## Data for crystals of space group I4/mmm: volume per atom, formation energy and density

This table holds calculated volume per atom, formation energy and density for 6 crystals of space group I4/mmm. I ran the calculations in SevenNet at the SevenNet-l3i5 level.

```
crystal   volume per atom (Å³)  formation energy (eV/atom)  density (g/cm³)
Ca4CI4                   29.79                       -1.02              4.2
Mg3Cd2O5                 11.54                       -1.91              5.4
CaFe2As2                 16.70                       -0.57              6.0
CaAg2Ge2                 20.99                       -0.31              6.3
BaCu2As2                 20.96                       -0.52              6.6
ZnCd2N2                  15.26                        0.44              6.9
```

The formation energy tends to grow with the density, with some exceptions. I note Mg3Cd2O5 and Ca4CI4 as one departure from the rule. The density of Mg3Cd2O5 (5.4 g/cm³) is higher than that of Ca4CI4 (4.2 g/cm³), and still its formation energy, -1.91 eV/atom, is lower than -1.02 eV/atom.